The table below collects the shear modulus, transverse speed of sound and bulk modulus for 18 crystals of space group P-3m1, computed with PET-OMat-S in UPET 0.3.1. Unlike the other columns, the mean atomic mass follows from the formula alone.

\begin{tabular}{lrrrr}
\hline
crystal & shear modulus (GPa) & transverse speed of sound (km/s) & bulk modulus (GPa) & mean atomic mass (u) \\
\hline
Ni2Ge3 & 15.53 & 1.4 & 111 & 67.1 \\
Cu2AuBi3 & 17.16 & 1.2 & 67 & 158.5 \\
SrAg2S2 & 22.25 & 2.0 & 56 & 73.5 \\
BaSi2 & 29.67 & 2.7 & 49 & 64.5 \\
CaMg2As2 & 35.25 & 3.3 & 49 & 47.7 \\
Nb2AlAsS4 & 37.51 & 2.9 & 88 & 52.0 \\
Co2NiRu3 & 43.24 & 2.0 & 233 & 80.0 \\
FeNiTe2 & 44.13 & 2.3 & 118 & 92.4 \\
CoIr2Si6 & 44.64 & 2.4 & 172 & 68.0 \\
Ti4V2CN & 48.94 & 3.1 & 148 & 39.9 \\
Co2RuSi6 & 52.64 & 3.2 & 153 & 43.0 \\
VFeAs2 & 55.31 & 2.8 & 127 & 64.2 \\
Nb4V2C3 & 64.26 & 3.0 & 208 & 56.6 \\
AlFe2Co3 & 93.72 & 3.5 & 186 & 52.6 \\
Al2FeCo3 & 99.80 & 3.8 & 181 & 47.8 \\
NbAlWC & 101.25 & 3.3 & 182 & 78.9 \\
CoRu4 & 156.00 & 3.7 & 266 & 92.6 \\
ZrTiC2 & 163.06 & 5.3 & 226 & 40.8 \\
\hline
\end{tabular}

If we look down the shear modulus column, ZrTiC2 has the highest shear modulus, 163.06 GPa, while Ni2Ge3 has the lowest shear modulus, 15.53 GPa. Most of the time, the crystal with the higher shear modulus is also the one with the higher transverse speed of sound. One exception is VFeAs2 against CaMg2As2: VFeAs2 has the higher shear modulus (55.31 GPa against 35.25 GPa), yet its transverse speed of sound is lower, 2.8 km/s against 3.3 km/s. On average, the 4 crystals that contain carbon come to a shear modulus of 94.38 GPa, while the remaining crystals average 53.35 GPa.